## Table of formation energy and effective hole mass for crystals that contain oxygen

This table gives calculated formation energy and effective hole mass for 8 crystals that contain oxygen. The method is PBEsol, and the program is GPAW. Mean atomic masses are given by the formula of each crystal and are not results of the calculations.

| crystal | structure | formation energy (eV/atom) | mean atomic mass (u) | hole mass (mₑ) |
|---|---|---|---|---|
| MgHf2ZnO6 | R3 | -2.897 | 54.27 | 1.59 |
| BaTiAl2O6 | P2_1/m | -2.776 | 33.52 | 1.46 |
| LuYGe2O7 | C2 | -2.637 | 47.38 | 2.28 |
| ZrHfTiPb3O9 | P3m1 | -2.482 | 72.21 | 0.69 |
| WMoPb2O8 | I-4 | -1.890 | 68.52 | 1.33 |
| MgSnO2 | P2_1/m | -1.854 | 43.75 | 1.17 |
| ZrSiN2O | Cm | -1.777 | 32.66 | 1.41 |
| Cu4SO | P-43m | -0.196 | 50.37 | 0.36 |

There is a tendency for the effective hole mass to be smaller in crystals whose formation energy is higher. Compare ZrSiN2O with ZrHfTiPb3O9: a higher formation energy for ZrSiN2O (-1.777 eV/atom against -2.482 eV/atom) comes with a larger effective hole mass (1.41 mₑ against 0.69 mₑ). Of all entries, LuYGe2O7 shows the largest effective hole mass and Cu4SO the smallest effective hole mass.